We calculated the band gap and mean nearest-neighbour distance of 10 crystals of space group P-4m2 that contain oxygen with LAK in VASP. The table reports the results.

| crystal | band gap (eV) | mean nearest-neighbour distance (Å) |
|---|---|---|
| HfSnO4 | 2.8 | 2.03 |
| ZrTiSi2O8 | 4.5 | 1.66 |
| ScNbO4 | 2.3 | 2.04 |
| Ba3Ca3GaBiO2 | 0.0 | 2.75 |
| Mg3CdO4 | 2.3 | 2.01 |
| Zn3CdO4 | 0.8 | 2.03 |
| Zn2SeO | 1.1 | 2.21 |
| ScTaO4 | 3.2 | 2.03 |
| LaTaO4 | 2.6 | 2.16 |
| LaNbO4 | 1.8 | 2.18 |

The mean nearest-neighbour distance ranges from 1.66 Å for ZrTiSi2O8 to 2.75 Å for Ba3Ca3GaBiO2. The mean nearest-neighbour distance and the band gap broadly run in opposite directions. LaTaO4 and Zn3CdO4 form an exception. The mean nearest-neighbour distance of LaTaO4 (2.16 Å) is larger than that of Zn3CdO4 (2.03 Å). Even so, the band gap of LaTaO4 (2.6 eV) is larger than that of Zn3CdO4 (0.8 eV).